For 10 crystals of the CsCl type, the lattice parameter a and density of states near the Fermi level were calculated with optB88-vdW using CP2K 2026.2. The values are given below. No calculation is needed for the mean atomic mass, which is fixed by the formula of each crystal.

```
crystal  a (Å)  mean atomic mass (u)  DOS within 0.2 eV of the Fermi level (states/eV per atom)
ZnPt      3.09                130.23                                                       0.47
TiMo      3.16                 71.91                                                       1.75
MgPd      3.20                 65.36                                                       0.42
NbMo      3.24                 94.43                                                       0.61
MgAu      3.30                110.64                                                       0.27
CaPd      3.51                 73.25                                                       0.39
InAu      3.52                155.89                                                       0.39
MgSc      3.59                 34.63                                                       1.23
YMg       3.81                 56.61                                                       1.28
CaTl      3.86                122.23                                                       0.49
```

In terms of lattice parameter a, CaTl comes out on top with 3.86 Å, and ZnPt at the bottom with 3.09 Å. No clear relation between lattice parameter a and mean atomic mass is seen in this table.